Below are calculated minimum optical phonon frequency, density and volume per atom for 6 crystals that contain aluminium. The values come from r2SCAN calculations run in GPAW.

```
crystal,min. optical phonon at Γ (cm⁻¹),density (g/cm³),volume per atom (Å³)
Al2CoRu (P4/mmm),186.4,7.1,12.43
LiAl2Ir (Heusler),208.5,7.7,13.58
Al3Ni (Pmmm),156.1,4.2,13.79
Al2GaAs3 (P3m1),64.1,4.2,22.93
BaAl4 (I4/mmm),71.3,3.4,23.73
InAlSb2 (R3m),42.5,5.0,32.02
```

Crystals with a larger volume per atom tend to have a lower minimum optical phonon frequency. LiAl2Ir and Al2CoRu do not follow this: LiAl2Ir has the larger volume per atom (13.58 Å³ against 12.43 Å³), but its minimum optical phonon frequency is higher (208.5 cm⁻¹ against 186.4 cm⁻¹). The highest minimum optical phonon frequency belongs to LiAl2Ir and the lowest minimum optical phonon frequency to InAlSb2.